### Calculated density and lattice parameter a for crystals of space group P-4m2

The 10 crystals of space group P-4m2 in the table come with their density and lattice parameter a. These are LDA results from the unnamed code.

| crystal | density (g/cm³) | a (Å) |
|---|---|---|
| MgZnTe2 | 4.846 | 4.346 |
| MgZnSe2 | 4.394 | 4.029 |
| Al2AsP | 3.139 | 3.911 |
| MgZnS2 | 3.164 | 3.838 |
| AlGa2AsN4 | 5.247 | 3.183 |
| La2Co3AuSi4 | 7.909 | 4.013 |
| ZrTlCuN2 | 7.545 | 3.771 |
| MgZnO2 | 4.440 | 3.208 |
| Ti2Pt2SiGe | 9.796 | 4.126 |
| Hf3TiO8 | 9.533 | 3.491 |

The highest density in the table belongs to Ti2Pt2SiGe, at 9.796 g/cm³. The lowest belongs to Al2AsP, at 3.139 g/cm³. The table shows no clear link between density and lattice parameter a.